# Band gaps of crystals with the fluorite structure

The following 8 crystals with the fluorite structure are listed with their band gaps, as calculated with revPBE in the program FLEUR MaX-R8.1. All structures used here had previously been relaxed with PBEsol. The mean atomic mass follows from the formula alone and does not come from the calculations.

```
crystal  band gap (eV)  mean atomic mass (u)
NiSi2              0.0                 38.29
VH2                0.0                 17.65
ScBr2              0.0                 68.25
ScI2               0.0                 99.59
TiF2               0.7                 28.62
TiO2               1.2                 26.62
HfO2               3.9                 70.16
SrF2               7.4                 41.87
```

No consistent pattern links the mean atomic mass to the band gap in these data. Measured band gaps are usually larger than those obtained with revPBE.